This table lists 11 point defects in crystals that contain sulfur together with their distance to the site's neighbours and change in volume per atom, each computed with PBEsol as implemented in Quantum ESPRESSO 7.5.

```
crystal     crystal structure                                           defect  mean distance to neighbours (Å)  change in volume (%)
Zn5CdS6                  P3m1                       Br-doped, cell of 36 atoms                           2.6897                 2.764
CdHgS2                 P6_3mc                       Te-doped, cell of 32 atoms                           2.7503                 2.143
CdZnS2                   P3m1                       Br-doped, cell of 36 atoms                           2.7309                 2.140
Zn2Cd5S7                  R3m                                         14.3% As                           2.6331                 1.168
Pb2SeS                 P4/mmm                       Cl-doped, cell of 32 atoms                           3.1543                 0.779
ZnS                    P6_3mc                       Se-doped, cell of 48 atoms                           2.4099                 0.670
In2CS                    P3m1                        N-doped, cell of 36 atoms                           2.2262                 0.141
CdHgTeS                  P3m1  25% V, +0.8% biaxial strain in the (0001) plane                           2.5457                -1.250
Ni3Pb2S2                 R-3m                                            25% P                           2.1801                -1.446
Zn3CdSe2S2               P3m1                                            25% P                           2.4089                -1.882
Zr3HfSi4S4               I4mm                        N-doped, cell of 24 atoms                           2.5002                -2.218
```

A larger distance to the site's neighbours is, for the most part, accompanied by a larger change in volume per atom. One exception is Cl-doped Pb2SeS relative to Br-doped Zn5CdS6. The distance to the site's neighbours is 3.1543 Å for Cl-doped Pb2SeS and 2.6897 Å for Br-doped Zn5CdS6, but the change in volume per atom of Cl-doped Pb2SeS, 0.779 %, is smaller than the 2.764 % of Br-doped Zn5CdS6. Br-doped Zn5CdS6 shows the largest change in volume per atom of the set (2.764 %). At the other end lies N-doped Zr3HfSi4S4, with -2.218 %.